VASP calculations with r2SCAN+rVV10 gave the change in volume per atom, substitution energy and distance to the site's neighbours of the 6 point defects in crystals that contain bismuth tabulated below.

| crystal | crystal structure | defect | change in volume (%) | substitution energy (eV) | mean distance to neighbours (Å) |
|---|---|---|---|---|---|
| GeBi2Se4 | R3m | Li-doped, cell of 28 atoms | -0.32 | -1.6 | 2.585 |
| Pb2Bi2Te5 | P-3m1 | In-doped, cell of 36 atoms | -0.94 | 0.2 | 2.890 |
| GeBi4Se7 | P-3m1 | Pb-doped, cell of 36 atoms | -0.89 | 0.3 | 3.022 |
| GeBi2Te4 | R-3m | Sb-doped, cell of 28 atoms | -1.63 | 0.9 | 3.004 |
| GeBiSbTe4 | R3m | P-doped, cell of 28 atoms | -2.99 | 1.1 | 2.714 |
| SrBi2O4 | C2/m | Se-doped, cell of 28 atoms | 10.52 | 2.3 | 2.586 |

In this table, the substitution energy does not follow the change in volume per atom in any clear way. The substitution energy ranges from -1.6 eV for Li-doped GeBi2Se4 to 2.3 eV for Se-doped SrBi2O4.

The energies given are for neutral defects, taking the pure elements as the source and sink of exchanged atoms.